The table lists the volume per atom, maximum atomic spin moment and density of 10 crystals that contain titanium, as calculated with PBEsol in VASP.

```json
[
  {"crystal": "TiFeO4 (I-4m2)", "volume per atom (Å³)": 10.768, "max. spin moment of an atom (μB)": 2.1, "density (g/cm³)": 4.310},
  {"crystal": "Ti2NbMoO8 (C222)", "volume per atom (Å³)": 12.003, "max. spin moment of an atom (μB)": 1.5, "density (g/cm³)": 4.757},
  {"crystal": "Pr2TiCdO6 (Fm-3m)", "volume per atom (Å³)": 12.992, "max. spin moment of an atom (μB)": 2.0, "density (g/cm³)": 6.877},
  {"crystal": "Sr2TiMnO6 (P4/mmm)", "volume per atom (Å³)": 11.291, "max. spin moment of an atom (μB)": 2.6, "density (g/cm³)": 5.501},
  {"crystal": "HfTiTaRuO8 (P-1)", "volume per atom (Å³)": 11.279, "max. spin moment of an atom (μB)": 0.8, "density (g/cm³)": 7.808},
  {"crystal": "TiSn (P6_3mc)", "volume per atom (Å³)": 23.333, "max. spin moment of an atom (μB)": 0.9, "density (g/cm³)": 5.927},
  {"crystal": "SrTiMnSe4 (Imma)", "volume per atom (Å³)": 25.019, "max. spin moment of an atom (μB)": 4.1, "density (g/cm³)": 4.801},
  {"crystal": "Hf2Ti2VN5 (I4mm)", "volume per atom (Å³)": 10.108, "max. spin moment of an atom (μB)": 0.3, "density (g/cm³)": 9.424},
  {"crystal": "ZrTi2PbO6 (I-42m)", "volume per atom (Å³)": 11.431, "max. spin moment of an atom (μB)": 0.4, "density (g/cm³)": 7.120},
  {"crystal": "ZrTiTa2Co8 (P3m1)", "volume per atom (Å³)": 12.322, "max. spin moment of an atom (μB)": 0.6, "density (g/cm³)": 10.921}
]
```

Values of maximum atomic spin moment extend from 0.3 μB, calculated for Hf2Ti2VN5, up to 4.1 μB, calculated for SrTiMnSe4. A larger maximum atomic spin moment is in general accompanied by a lower density. The tendency is not followed by Sr2TiMnO6 and Ti2NbMoO8. Although the maximum atomic spin moment of Sr2TiMnO6 is larger (2.6 μB against 1.5 μB), its density is higher than that of Ti2NbMoO8 (5.501 g/cm³ against 4.757 g/cm³).

Calculations of this kind do not show whether all of these crystals can be made, and some of them exist only on paper.